Calculated ionisation energy and band gap of films with (010) faces

Calculations with PBEsol in VASP 6.6.1 gave the ionisation energy and band gap of 6 films with (010) faces, which are listed here. The crystal structures had been relaxed beforehand with PBE.

```
crystal      crystal structure              film  ionisation energy (eV)  band gap (eV)
HfO2(010)               Pca2_1            15.1 Å                     7.1          3.547
GaInS3(010)                 Cm             5.8 Å                     6.2          1.884
ZnGeN2(010)             Pna2_1            13.0 Å                     6.0          1.496
Al2AsP(010)                 Cm             6.0 Å                     5.5          0.328
SiGe(010)                 Imm2   5.9 Å, H-capped                     4.7          1.474
Si7Ge(010)                Cmm2  19.0 Å, H-capped                     4.4          0.351
```

Where the band gap is larger, the ionisation energy is usually higher as well. SiGe(010) and Al2AsP(010) run against this tendency: SiGe(010) has the larger band gap (1.474 eV against 0.328 eV), yet its ionisation energy is lower (4.7 eV against 5.5 eV). The band gap ranges from 0.328 eV for Al2AsP(010) to 3.547 eV for HfO2(010). ZnGeN2(010) and SiGe(010) match closely in band gap (1.496 eV, 1.474 eV) but not in ionisation energy (6.0 eV, 4.7 eV).